This table holds calculated values of the volume per atom, minimum optical phonon frequency and maximum zone-centre phonon frequency without LO shift for 7 crystals of space group R3m. The calculations were done in the unnamed plane-wave code at the HSE06 level.

```
crystal,volume per atom (Å³),min. optical phonon at Γ (cm⁻¹),"max. phonon at Γ, no LO shift (cm⁻¹)"
GaMo2C,12.999,116.42,673.93
GeTe,27.578,107.13,156.40
BaNiIr2,22.284,45.12,235.49
SiC,10.280,103.00,978.85
V2GaC,11.533,128.11,707.74
ZnTlAsSe,27.027,41.35,218.09
TaMoCN,10.650,151.41,742.66
```

In this table, the crystal that comes first by maximum zone-centre phonon frequency without LO shift comes last by volume per atom, and so on through the whole list, with no exceptions. Among these crystals, GeTe has the largest volume per atom, at 27.578 Å³, and SiC the smallest volume per atom, at 10.280 Å³. The 4 crystals that contain carbon have a mean volume per atom of 11.366 Å³, while the others have a mean of 25.630 Å³.